# Change in volume per atom and distance to the site's neighbours across point defects in crystals that contain chlorine

Calculations with PBE+D3(BJ) in VASP supplied the change in volume per atom and distance to the site's neighbours shown for the 9 point defects in crystals that contain chlorine in this table.

```
crystal	crystal structure	defect	change in volume (%)	mean distance to neighbours (Å)
Ti2BrN2Cl	R3m	Se-doped, cell of 24 atoms	-0.031	2.81
Al2Se2BrCl	Pmm2	12.5% Sb, −1.2% biaxial strain in the (001) plane	2.055	2.68
Al2Cu2Bi2S3Cl8	P6_3/m	Sb-doped, cell of 34 atoms	-0.580	2.61
MgZnCl4	C2/m	16.7% Ga	1.185	2.59
SbI3Cl8	P-1	8.33% Se	1.032	2.49
KNbCl6	P2_1	Zr-doped, cell of 32 atoms	0.603	2.47
ZrCl3	P6_3/mcm	25% Ti	-1.804	2.46
Zn2NCl	P3m1	25% C, +2% biaxial strain in the (0001) plane	1.288	2.01
AlClO	Pmmn	N-doped, cell of 24 atoms	0.788	1.96
```

Across these crystals, knowing the change in volume per atom says little about the distance to the site's neighbours. Of the crystals in the table, Se-doped Ti2BrN2Cl has the largest distance to the site's neighbours, at 2.81 Å, and N-doped AlClO has the smallest, at 1.96 Å.